### Calculated volume per atom, formation energy and density: crystals that contain tungsten

For each of 13 crystals that contain tungsten, the table gives volume per atom, formation energy and density. These are r2SCAN+rVV10 results obtained with VASP 6.6.1.

| crystal | structure | volume per atom (Å³) | formation energy (eV/atom) | density (g/cm³) |
|---|---|---|---|---|
| ReWTe4 | P-6m2 | 26.19 | 0.05 | 9.30 |
| WMo3Te6S2 | Imm2 | 24.10 | -0.40 | 7.47 |
| TiWTeSe3 | P-3m1 | 22.77 | -0.74 | 7.25 |
| WPbSe2S2 | P3m1 | 22.73 | -0.16 | 7.46 |
| WSnSe2S2 | P3m1 | 21.93 | -0.40 | 6.62 |
| PtWSe4 | P3m1 | 21.82 | -0.33 | 8.81 |
| W2TeS3 | P3m1 | 19.78 | -0.69 | 8.27 |
| TaWS4 | Cm | 18.71 | -1.12 | 7.29 |
| TaW3 | Ama2 | 16.58 | 0.06 | 18.34 |
| NbWSi4 | P4/mmm | 13.95 | -0.39 | 7.72 |
| Rh7W | Fm-3m | 13.82 | -0.10 | 13.58 |
| WGeO4 | P2/c | 13.47 | -1.89 | 6.59 |
| W2N | R-3m | 12.07 | -0.18 | 17.50 |

Density and formation energy tend to rise together: where density is higher, formation energy is mostly higher. Against the tendency: density 8.27 g/cm³ for W2TeS3 and 7.46 g/cm³ for WPbSe2S2, formation energy -0.69 eV/atom and -0.16 eV/atom. The formation energy of W2TeS3 is thus lower despite its higher density. The same departure occurs for TaWS4 relative to WSnSe2S2: with density at 7.29 g/cm³ against 6.62 g/cm³, the formation energy of TaWS4 is lower, at -1.12 eV/atom against -0.40 eV/atom. WSnSe2S2 and WGeO4 have nearly the same density (6.62 g/cm³ and 6.59 g/cm³) but clearly different formation energies (-0.40 eV/atom and -1.89 eV/atom). Of the crystals listed, TaW3 has the highest formation energy and WGeO4 the lowest.